# Calculated volume per atom and band gap of crystals of three elements

The table lists the volume per atom and band gap of 14 crystals of three elements, calculated with r2SCAN+D3(BJ) in GPAW. The mean atomic mass is independent of the calculations, being determined by the formula.

```
crystal,volume per atom (Å³),mean atomic mass (u),band gap (eV)
Hg4TeS3 (P3m1),28.05,128.27,0.0
Hf2Te2C (I4/mmm),25.72,124.84,0.0
CsGeI3 (cubic perovskite),41.48,117.25,0.5
GePbBr6 (P312),34.80,94.91,1.2
CrSiTe3 (R-3),27.55,92.58,0.7
Ba3MgO (Pm-3m),34.91,90.46,0.0
Ti2Te3Se3 (Pm),24.17,89.43,0.0
In2AsP (R3m),26.60,83.88,0.6
Ga3Sb2P (P3m1),25.50,80.61,0.0
MoSeS (P-6m2),19.08,68.99,0.6
AuPF4 (Cmmm),15.29,50.66,0.0
Al3AsP2 (Imm2),21.07,36.30,1.8
Na4SeS (P4/mmm),23.87,33.83,2.9
Al4PN3 (P-43m),12.51,22.62,0.2
```

- Ordered by mean atomic mass, the crystals fall roughly into the same order of volume per atom.
- Compared with Ba3MgO, Hf2Te2C has a higher mean atomic mass (124.84 u against 90.46 u) but a smaller volume per atom (25.72 Å³ against 34.91 Å³), contrary to the trend.
- The 5 crystals that contain phosphorus have a mean volume per atom of 20.19 Å³, the others one of 28.85 Å³.